Below: Young's modulus and lattice parameter a for 11 crystals of space group Pmmm that contain sulfur, as calculated with PET-OMAD-S in UPET.

\begin{tabular}{lrr}
\hline
crystal & Young's modulus (GPa) & a (Å) \\
\hline
Pb8Te7S & 54 & 4.5081 \\
Sn3Pb3Te5S & 55 & 4.4339 \\
Pb4Se3S & 59 & 4.2771 \\
SnPb3Se2S2 & 63 & 4.2222 \\
Cd8Te7S & 59 & 4.1838 \\
Ge8Te7S & 79 & 4.1270 \\
Mg2Sn2TeSe2S & 74 & 4.0501 \\
Ge4Se3S & 84 & 3.8889 \\
Pt3PbS4 & 35 & 3.4634 \\
Pt3SnS4 & 65 & 3.4446 \\
Pt3GeS4 & 54 & 3.4337 \\
\hline
\end{tabular}

At the top of the range for Young's modulus stood Ge4Se3S with 84 GPa, and at the bottom stood Pt3PbS4 with 35 GPa. No clear relation between the Young's modulus and the lattice parameter a was seen in this table. The Young's modulus did not follow a single direction down the group: Pt3GeS4 54 GPa, Pt3SnS4 65 GPa, Pt3PbS4 35 GPa. For the 5 crystals that contain lead, the mean Young's modulus came to 53 GPa. For the remaining crystals it came to 69 GPa.